For 13 films that contain calcium, the following table gives the electron affinity, surface energy, ionisation energy and minimum direct gap. These values come from calculations with PBE, carried out in Quantum ESPRESSO.

```
crystal,crystal structure,film,electron affinity (eV),surface energy (J/m²),ionisation energy (eV),minimum direct gap (eV)
CaTi2O5(010),Pmmn,11.8 Å,3.8,0.63,6.69,3.26
CaMgC4(010),Cm,5.5 Å,3.4,0.52,5.88,2.49
CaMg2Bi2(11-20),P-3m1,4.8 Å,3.3,0.45,4.52,1.24
CaCdAsCl(11-20),P-6m2,9.3 Å,3.0,0.17,4.51,1.52
Ca4AsPI2(010),C2/m,6.5 Å,2.8,0.70,3.54,0.73
Ca2Zn2SeS3(11-20),P3m1,10.4 Å,2.8,0.28,5.04,2.26
CaMg2Sb2(0001),P-3m1,15.2 Å,2.8,0.51,3.94,1.57
Ca2NF(11-20),R-3m,5.3 Å,2.4,1.25,2.80,0.51
Ca2As(100),I4/mmm,4.6 Å,2.3,0.41,2.52,0.54
CaSO4(110),F-43m,6.0 Å,2.3,0.18,7.40,5.10
SrCaBr4(11-20),R-3m,10.4 Å,2.2,0.16,5.97,3.73
KCaCO3F(11-20),P-6m2,10.3 Å,1.7,0.41,5.69,3.99
CaO(001),rock salt,19.4 Å,1.1,0.65,4.08,2.96
```

The two ends of the table in ionisation energy are CaSO4(110), with 7.40 eV, and Ca2As(100), with 2.52 eV, the former having the highest ionisation energy and the latter the lowest ionisation energy. The table suggests that the ionisation energy follows the minimum direct gap in the same direction, so that a larger minimum direct gap generally goes along with a higher ionisation energy.

A counterexample is provided by CaMg2Sb2(0001), whose minimum direct gap of 1.57 eV is larger than the 1.24 eV of CaMg2Bi2(11-20), while its ionisation energy (3.94 eV) is nevertheless lower than the 4.52 eV of CaMg2Bi2(11-20). The 3 crystals that contain arsenic have a mean ionisation energy of 3.52 eV, compared with 5.20 eV for the remaining ones.